Band gap, effective electron mass and effective hole mass of crystals that contain zinc

The table lists the band gap, effective electron mass and effective hole mass of 7 crystals that contain zinc, which we calculate with rSCAN in GPAW. Before these calculations, the crystal structures are relaxed with r2SCAN. We take the mean atomic mass from the formula, so it does not depend on the calculations.

| crystal | band gap (eV) | mean atomic mass (u) | electron mass (mₑ) | hole mass (mₑ) |
|---|---|---|---|---|
| Mg2ZnCdS4 (Cm) | 2.611 | 44.3 | 0.219 | 0.53 |
| Mg2ZnCdSe4 (Cm) | 1.961 | 67.8 | 0.154 | 0.39 |
| ZnCuAgSiS4 (I-4) | 1.515 | 49.1 | 0.228 | 0.58 |
| Zn6TeSe3S2 (Pm) | 1.449 | 68.4 | 0.147 | 0.34 |
| Zn7HgTe7Se (Pm) | 0.982 | 101.9 | 0.125 | 0.27 |
| TiZnCuAgS4 (I-4) | 0.825 | 51.6 | 1.360 | 1.89 |
| ZnCuAgGeS4 (I-4) | 0.703 | 54.7 | 0.159 | 0.37 |

Crystals with a larger effective electron mass tend to have a larger effective hole mass as well, although the trend is not strict. The tendency does not hold for ZnCuAgGeS4 and Mg2ZnCdSe4. With an effective electron mass of 0.159 mₑ, ZnCuAgGeS4 exceeds Mg2ZnCdSe4 (0.154 mₑ) in this respect, but its effective hole mass of 0.37 mₑ is smaller than that of Mg2ZnCdSe4, which is 0.39 mₑ. The effective hole mass ranges from 0.27 mₑ for Zn7HgTe7Se to 1.89 mₑ for TiZnCuAgS4. The mean effective hole mass is 0.95 mₑ among the 3 crystals that contain copper and 0.38 mₑ among the others.